Calculations with PET-OMat-S in UPET 0.3.1 give the volume per atom, density and maximum zone-centre phonon frequency without LO shift shown here. The set holds 8 crystals of three elements.

| crystal | volume per atom (Å³) | density (g/cm³) | max. phonon at Γ, no LO shift (cm⁻¹) |
|---|---|---|---|
| NiPtSi2 (P4mm) | 13.299 | 9.7 | 393.2 |
| V4Ru4N (Imm2) | 12.983 | 8.8 | 600.3 |
| LaNiAg (P-6m2) | 22.436 | 7.5 | 184.4 |
| ZnPb3S4 (R-3m) | 24.174 | 7.0 | 245.2 |
| WSnTe8 (P422) | 34.512 | 6.4 | 159.3 |
| WMoO6 (Pmma) | 14.319 | 5.4 | 992.9 |
| MoTe2O9 (P-3m1) | 13.895 | 4.9 | 930.3 |
| Li6CoBi2 (P-62m) | 19.522 | 4.9 | 385.1 |

WMoO6 has the highest maximum zone-centre phonon frequency without LO shift in the table, at 992.9 cm⁻¹. WSnTe8 has the lowest maximum zone-centre phonon frequency without LO shift, at 159.3 cm⁻¹. Crystals with a larger volume per atom mostly have a lower maximum zone-centre phonon frequency without LO shift. The trend is not strict. One exception is WMoO6 compared with NiPtSi2. The volume per atom of WMoO6 is larger (14.319 Å³ against 13.299 Å³). Its maximum zone-centre phonon frequency without LO shift, 992.9 cm⁻¹, is still higher than the 393.2 cm⁻¹ of NiPtSi2.